Debye temperature, Poisson's ratio, shear modulus and mean nearest-neighbour distance of crystals of space group C2/m

The table below gives the Debye temperature, Poisson's ratio, shear modulus and mean nearest-neighbour distance of 17 crystals of space group C2/m. All values were obtained from MACE-MPA-0 calculations carried out in MACE.

| crystal | elastic Debye temperature (K) | Poisson's ratio | shear modulus (GPa) | mean nearest-neighbour distance (Å) |
|---|---|---|---|---|
| ZrTi5N6 | 768 | 0.259 | 143.08 | 2.1063 |
| NiRuMo | 348 | 0.371 | 63.87 | 2.5522 |
| Nb2V4N3 | 525 | 0.352 | 86.26 | 2.0210 |
| MgS2 | 366 | 0.350 | 21.32 | 2.2612 |
| MgFeS2O8 | 498 | 0.255 | 37.28 | 1.5759 |
| Zr2Hf3TiN6 | 531 | 0.288 | 132.96 | 2.2294 |
| Ti2Ta4N3 | 426 | 0.324 | 109.94 | 2.1299 |
| Ni3Bi4 | 173 | 0.364 | 22.88 | 2.7414 |
| Ir6Ru | 461 | 0.267 | 237.51 | 2.7069 |
| Co8BC3 | 436 | 0.360 | 57.91 | 1.8932 |
| HfTaNb2C4 | 634 | 0.247 | 199.96 | 2.2497 |
| Al2NiS4 | 298 | 0.393 | 17.55 | 2.3780 |
| Hf5InN6 | 406 | 0.326 | 98.20 | 2.2658 |
| ScGaIn4N6 | 486 | 0.283 | 84.77 | 2.2747 |
| KHgTe | 109 | 0.325 | 6.48 | 3.1033 |
| CaMgSe2 | 232 | 0.343 | 14.49 | 2.6984 |
| TaAsP | 378 | 0.296 | 80.14 | 2.4885 |

The highest Debye temperature in the table is that of ZrTi5N6 (768 K), and the lowest is that of KHgTe (109 K). In general, the shear modulus tends to be higher where the Debye temperature is higher. MgFeS2O8 and Hf5InN6 depart from this pattern: with 498 K against 406 K, MgFeS2O8 has the higher Debye temperature, yet its shear modulus of 37.28 GPa is lower than the 98.20 GPa found for Hf5InN6. The same holds for Nb2V4N3 relative to Ir6Ru. Although the Debye temperature of Nb2V4N3 (525 K) is higher than that of Ir6Ru (461 K), the shear modulus of Nb2V4N3 (86.26 GPa) is lower than that of Ir6Ru (237.51 GPa). The mean Debye temperature is 575 K for the 3 crystals that contain titanium and 382 K for those that do not.